## The volume per atom, density and band gap of crystals of space group Cmcm that contain lead

For 10 crystals of space group Cmcm that contain lead, the volume per atom, density and band gap come from calculations with PBEsol in the unnamed plane-wave code. The table collects them. Unlike the other columns, the mean atomic mass was not calculated. It is taken from the formula.

| crystal | volume per atom (Å³) | density (g/cm³) | mean atomic mass (u) | band gap (eV) |
|---|---|---|---|---|
| HfPb2 | 24.446 | 13.424 | 198 | 0.00 |
| Cs2PbSe3 | 38.485 | 5.105 | 118 | 0.00 |
| Cs2PbTe3 | 44.440 | 5.330 | 143 | 0.00 |
| ZrPb2 | 24.635 | 11.361 | 169 | 0.00 |
| Tl2PbO3 | 19.165 | 9.588 | 111 | 0.00 |
| Na9Pb4 | 29.072 | 4.551 | 80 | 0.00 |
| Pb3Te2S | 30.973 | 8.121 | 151 | 0.23 |
| K2PbO3 | 18.675 | 4.941 | 56 | 1.16 |
| Rb2PbO3 | 20.186 | 5.842 | 71 | 1.34 |
| Cs2PbO3 | 22.069 | 6.534 | 87 | 1.60 |

HfPb2 has the highest density in the table, 13.424 g/cm³. Na9Pb4 has the lowest, 4.551 g/cm³. The mean atomic mass and the density tend to rise together. A higher mean atomic mass usually comes with a higher density.

Cs2PbSe3 and Rb2PbO3 break the tendency. With 118 u, Cs2PbSe3 has a higher mean atomic mass than Rb2PbO3, which has 71 u. Yet the density of Cs2PbSe3, 5.105 g/cm³, is lower than that of Rb2PbO3, 5.842 g/cm³. The volume per atom of Cs2PbSe3 is 38.485 Å³. For Rb2PbO3 it is 20.186 Å³. This larger volume makes Cs2PbSe3 the less dense crystal, despite its heavier atoms. The series K2PbO3 4.941 g/cm³, Rb2PbO3 5.842 g/cm³, Cs2PbO3 6.534 g/cm³ replaces one element by the next one down its group. The density increases at every step.